Band gap and shear modulus of crystals that contain chlorine from calculation

Here you find 8 crystals that contain chlorine with their band gap and shear modulus, each calculated with WC in SIESTA 5.4.2.

| crystal | structure | band gap (eV) | shear modulus (GPa) |
|---|---|---|---|
| Cs2BrCl | Heusler | 4.926 | 12.16 |
| NaAuCl2 | P4/mmm | 0.000 | 6.91 |
| KNa2Cl3 | Immm | 4.985 | 11.86 |
| Na3BrCl2 | Immm | 4.515 | 13.64 |
| Ba2BiSbCl2O4 | Amm2 | 2.949 | 21.99 |
| Tl2BrCl | R-3m | 2.031 | 8.13 |
| CsPbBr2Cl | P4/mmm | 1.525 | 9.56 |
| In2BrCl | R-3m | 0.988 | 5.93 |

The shear modulus ranges from 5.93 GPa for In2BrCl up to 21.99 GPa for Ba2BiSbCl2O4. Sort the table by shear modulus, and the band gap mostly increases along with it. The tendency breaks for Ba2BiSbCl2O4 and KNa2Cl3. With 21.99 GPa against 11.86 GPa, the shear modulus of Ba2BiSbCl2O4 is higher, yet its band gap (2.949 eV) is smaller than that of KNa2Cl3 (4.985 eV).